Included here are 7 crystals that contain rubidium, each with its mean nearest-neighbour distance, band gap, formation energy and density. The calculations were carried out in Quantum ESPRESSO 7.5 at the PBEsol level.

| crystal | structure | mean nearest-neighbour distance (Å) | band gap (eV) | formation energy (eV/atom) | density (g/cm³) |
|---|---|---|---|---|---|
| CsRbNaScF6 | P4/nmm | 2.249 | 7.12 | −3.34 | 4.05 |
| Rb3BiCl6 | Fm-3m | 2.993 | 3.89 | −1.60 | 3.01 |
| RbLaSi2O6 | P4/mmm | 1.980 | 2.56 | −2.67 | 6.18 |
| Rb2TaBr6 | Fm-3m | 2.803 | 0.00 | −1.45 | 4.85 |
| CsRbSn2Cl6 | P4/mmm | 2.972 | 0.54 | −1.48 | 3.34 |
| RbOs2O6 | Fd-3m | 2.042 | 0.00 | −1.30 | 7.21 |
| Rb2Te | antifluorite | 3.651 | 1.90 | −0.99 | 3.31 |

As a rule, though not without exception, a higher formation energy is accompanied by a smaller band gap in this set. Rb2Te and Rb2TaBr6 go against this tendency. The formation energy of Rb2Te is higher (−0.99 eV/atom compared with −1.45 eV/atom), but its band gap, at 1.90 eV, is larger than the 0.00 eV of Rb2TaBr6.